## Data set of crystals of space group Amm2 that contain oxygen with band gap and volume per atom

With r2SCAN in VASP, the band gap and volume per atom were calculated for 13 crystals of space group Amm2 that contain oxygen. The table collects the results. Mean atomic masses are derived from the formulas and do not come from the calculations.

| crystal | mean atomic mass (u) | band gap (eV) | volume per atom (Å³) |
|---|---|---|---|
| HfTiAl4O10 | 30.9 | 3.60 | 10.6 |
| GeSiO3 | 29.7 | 3.19 | 11.5 |
| Sr2HfTiO6 | 49.8 | 2.94 | 13.1 |
| HfTiGe2O6 | 46.8 | 2.69 | 13.0 |
| K3TaNb2O9 | 41.9 | 2.45 | 12.9 |
| SrCaTi2O6 | 31.9 | 2.43 | 11.8 |
| MgV2ZnO6 | 28.8 | 1.68 | 13.9 |
| ZnSnO3 | 46.4 | 0.90 | 16.7 |
| Sr3HfTaNbO9 | 57.3 | 0.00 | 13.4 |
| ScGe2BiO6 | 49.5 | 0.00 | 14.4 |
| WMoSO3 | 60.0 | 0.00 | 12.7 |
| ZnCdW4O10 | 67.1 | 0.00 | 13.9 |
| Ba2NbSbO6 | 58.5 | 0.00 | 15.1 |

For HfTiGe2O6 the mean atomic mass is 46.8 u, for ZnSnO3 it is 46.4 u, almost the same. The band gap differs clearly, with 2.69 eV for HfTiGe2O6 and 0.90 eV for ZnSnO3. As a tendency, band gap drops as mean atomic mass grows. Entries with a higher mean atomic mass generally show a smaller band gap. Against this tendency, Sr2HfTiO6 has a higher mean atomic mass than MgV2ZnO6 (49.8 u against 28.8 u) but a larger band gap (2.94 eV against 1.68 eV). Averaged over the 4 crystals that contain titanium, the band gap is 2.92 eV, against 0.91 eV for the rest.